The table below gives the band gap and surface energy of 13 films with (010) faces, as calculated with r2SCAN+D3(BJ)-ATM in the unnamed plane-wave code.

| crystal | crystal structure | film | band gap (eV) | surface energy (J/m²) |
|---|---|---|---|---|
| Y2ScInN4(010) | C2/m | 6.7 Å | 1.17 | 2.310 |
| Al2SiGeO7(010) | Cm | 7.8 Å | 3.67 | 1.938 |
| Ga2O3(010) | Pbcn | 10.0 Å | 1.62 | 1.918 |
| SrCa4O5(010) | C2/m | 6.8 Å | 2.60 | 1.662 |
| RuPSe(010) | P2_1/c | 8.9 Å | 0.00 | 1.474 |
| Al2Cu(010) | Cmcm | 5.8 Å | 0.00 | 1.473 |
| YNbO4(010) | C2/c | 5.5 Å | 4.58 | 1.431 |
| SiGeO4(010) | P2_1/c | 6.6 Å | 3.85 | 1.404 |
| NbVO5(010) | Cm | 9.2 Å | 2.07 | 0.811 |
| LaTaO4(010) | P2/c | 5.7 Å | 4.89 | 0.790 |
| La5As4P(010) | Immm | 6.1 Å | 0.34 | 0.737 |
| Cu2GeS3(010) | Cc | 11.3 Å | 0.74 | 0.620 |
| Ag2S3(010) | Fdd2 | 12.3 Å | 1.58 | 0.299 |

The surface energy ranges from 0.299 J/m² for Ag2S3(010) to 2.310 J/m² for Y2ScInN4(010). Within this table, the surface energy gives no clear indication of the band gap. Although their surface energies are nearly the same, 1.938 J/m² for Al2SiGeO7(010) and 1.918 J/m² for Ga2O3(010), the two differ clearly in band gap: 3.67 eV for Al2SiGeO7(010), 1.62 eV for Ga2O3(010).